Computed density of states near the Fermi level, surface energy and work function for a set of films that contain lanthanum

Listed below are the density of states near the Fermi level, surface energy and work function of 12 films that contain lanthanum, each computed at the PBE level with SIESTA 5.4.2.

| crystal | crystal structure | film | DOS within 0.2 eV of the Fermi level (states/eV per atom) | surface energy (J/m²) | work function (eV) |
|---|---|---|---|---|---|
| La3Y(0001) | P6_3/mmc | 9.0 Å | 2.28 | 0.93 | 2.33 |
| LaNiIrAs2(100) | P4/nmm | 8.7 Å | 0.65 | 1.06 | 3.76 |
| LaAu2Sn(110) | Heusler | 5.1 Å | 0.75 | 0.97 | 3.54 |
| La2InNi2(101) | P4/mbm | 3.5 Å | 0.89 | 1.22 | 1.95 |
| LaC2(110) | I4/mmm | 5.5 Å | 0.33 | 0.63 | 2.10 |
| LaMnSi(100) | P4/nmm | 8.0 Å | 1.01 | 1.26 | 2.52 |
| LaSi(100) | Cmcm | 6.9 Å | 0.85 | 1.31 | 2.85 |
| La2BiO2(101) | I4/mmm | 11.6 Å | 0.12 | 0.79 | 1.40 |
| LaY(11-20) | R3m | 3.7 Å | 2.52 | 1.13 | 1.83 |
| LaCo2SiGe(100) | I4mm | 8.0 Å | 0.72 | 1.56 | 3.79 |
| LaMnSi2(001) | Cmcm | 8.1 Å | 0.64 | 1.40 | 3.29 |
| La6MgIn(010) | Cm | 3.8 Å | 1.58 | 0.94 | 2.09 |

- The density of states near the Fermi level ranged from 0.12 states/eV per atom for La2BiO2(101) to 2.52 states/eV per atom for LaY(11-20).
- In this set of crystals, the density of states near the Fermi level varied without any apparent dependence on the work function.
- Although the work function of LaC2(110) (2.10 eV) was close to that of La6MgIn(010) (2.09 eV), the density of states near the Fermi level differed markedly, at 0.33 states/eV per atom against 1.58 states/eV per atom.